**Results for films that contain iron: mean nearest-neighbour distance and surface energy**

Listed here are the mean nearest-neighbour distance and surface energy of 13 films that contain iron, as obtained from MACE-MPA-0 calculations run in MACE.

```
crystal         crystal structure    film  mean nearest-neighbour distance (Å)  surface energy (J/m²)
BaFe2S3(110)                 Cmcm   6.8 Å                               2.3214                    0.3
VFeSb(110)           half-Heusler   6.1 Å                               2.4311                    1.3
CeFeCoGe2(100)              I-4m2   8.0 Å                               2.4137                    1.5
FeCoPd2(110)                 Pmmm   4.4 Å                               2.5115                    1.5
Fe2PdPt(110)                 Pmmm   6.5 Å                               2.6395                    1.6
AlFe2Co(110)               P4/mmm   5.8 Å                               2.4259                    1.9
FeNi(001)                    Pmma   4.3 Å                               2.4296                    2.0
FeSi(001)                   P2_13   8.9 Å                               2.2995                    2.1
Fe5Ni(100)                   Cmmm   4.0 Å                               2.3711                    2.1
Fe5Co(010)                   Cmmm   4.0 Å                               2.4080                    2.3
FeNiSi2(010)               Pmn2_1   5.3 Å                               2.2864                    2.5
Mn2Fe3(001)                  C2/m  13.3 Å                               2.4324                    2.7
MnFe(110)                  P4/mmm  10.3 Å                               2.4511                    2.8
```

Sorting the crystals by mean nearest-neighbour distance does not bring the surface energy into any recognisable order. VFeSb(110) and Mn2Fe3(001) have nearly the same mean nearest-neighbour distance (2.4311 Å and 2.4324 Å) but clearly different surface energy (1.3 J/m² and 2.7 J/m²). No crystal in the table exceeds the surface energy of MnFe(110), which is 2.8 J/m², and none falls below that of BaFe2S3(110), which is 0.3 J/m².